This table gives calculated values of the maximum atomic spin moment and formation energy for 19 crystals of space group P2_12_12_1. The calculations used PBE+U and were carried out in VASP 6.6.1. Unlike the other quantities, the mean atomic mass is determined by the formula alone and was not calculated.

| crystal | max. spin moment of an atom (μB) | mean atomic mass (u) | formation energy (eV/atom) |
|---|---|---|---|
| LiFeNO4 | 3.7 | 20 | -1.223 |
| Li2MnCoO3 | 4.5 | 25 | -1.812 |
| KNiBO3 | 1.8 | 26 | -2.136 |
| NaLiNi2O3 | 1.8 | 28 | -1.373 |
| NaLiCo2O3 | 2.6 | 28 | -1.514 |
| Na2MnNiO3 | 4.5 | 30 | -1.538 |
| KFeAsO4 | 3.7 | 33 | -1.886 |
| SrMnSiO4 | 4.6 | 34 | -2.983 |
| NiAgSiO4 | 1.8 | 37 | -1.765 |
| BaCrF5 | 2.9 | 41 | -3.602 |
| RbSrVO4 | 0.0 | 41 | -2.771 |
| CsFeBO3 | 3.7 | 41 | -2.226 |
| EuMnSiO4 | 6.7 | 43 | -2.959 |
| RbKCoO2 | 2.5 | 43 | -1.390 |
| CaVTlO4 | 0.0 | 51 | -2.498 |
| NaCo2AuO3 | 2.6 | 55 | -1.073 |
| NaTlNi2O3 | 1.8 | 56 | -1.055 |
| SrMnPbO4 | 3.0 | 59 | -2.079 |
| VTlO2 | 1.9 | 72 | -1.778 |

The values given here reveal no systematic dependence of the formation energy on the maximum atomic spin moment. Among the crystals in the table, NaTlNi2O3 has the highest formation energy, at -1.055 eV/atom, and BaCrF5 has the lowest formation energy, at -3.602 eV/atom. Among the crystals in the table, 5 contain sodium. Their mean formation energy is -1.311 eV/atom, compared with -2.222 eV/atom for the remainder.